**Maximum zone-centre phonon frequency without LO shift, electron mean free path at 300 K and phonon-limited resistivity at 300 K across crystals of space group I4/mmm that contain nitrogen**

For 20 crystals of space group I4/mmm that contain nitrogen, the table gives maximum zone-centre phonon frequency without LO shift, electron mean free path at 300 K and phonon-limited resistivity at 300 K. Everything in it was computed with PBEsol in the unnamed plane-wave code.

| crystal | max. phonon at Γ, no LO shift (cm⁻¹) | electron mean free path at 300 K (nm) | resistivity from phonons at 300 K (μΩ cm) |
|---|---|---|---|
| Zr4CN3 | 575 | 8 | 13 |
| Hf4CN3 | 610 | 8 | 12 |
| Zr3HfN4 | 511 | 6 | 12 |
| Zr3CN2 | 556 | 8 | 13 |
| Ti4CN2 | 728 | 3 | 33 |
| ZrTi2N3 | 600 | 3 | 26 |
| Hf4CN2 | 655 | 4 | 32 |
| Nb4CN2 | 700 | 4 | 34 |
| Zr2HfCN2 | 566 | 8 | 12 |
| Zr3C2N | 588 | 10 | 15 |
| Ti3C2N | 656 | 9 | 14 |
| HfTi2N3 | 619 | 4 | 24 |
| Hf3C2N | 625 | 12 | 12 |
| Ti2VCN2 | 696 | 4 | 24 |
| Ti4CN3 | 653 | 6 | 15 |
| ZrHf3N4 | 525 | 6 | 12 |
| Ti2NbCN2 | 658 | 5 | 18 |
| Zr2HfN3 | 516 | 6 | 13 |
| HfTi2CN2 | 652 | 4 | 25 |
| ZrHf2TiN4 | 551 | 4 | 18 |

Ti4CN2 has the highest maximum zone-centre phonon frequency without LO shift in the table (728 cm⁻¹), and Zr3HfN4 has the lowest maximum zone-centre phonon frequency without LO shift (511 cm⁻¹). Crystals with a higher maximum zone-centre phonon frequency without LO shift mostly have a higher phonon-limited resistivity at 300 K as well, though not in every case. One exception is Hf3C2N compared with ZrHf2TiN4: the maximum zone-centre phonon frequency without LO shift of Hf3C2N is higher (625 cm⁻¹ against 551 cm⁻¹), but its phonon-limited resistivity at 300 K is lower, at 12 μΩ cm against 18 μΩ cm. For Ti4CN3 653 cm⁻¹, Zr4CN3 575 cm⁻¹, Hf4CN3 610 cm⁻¹, where only one element is replaced by the next one down its group, the maximum zone-centre phonon frequency without LO shift changes direction along the way.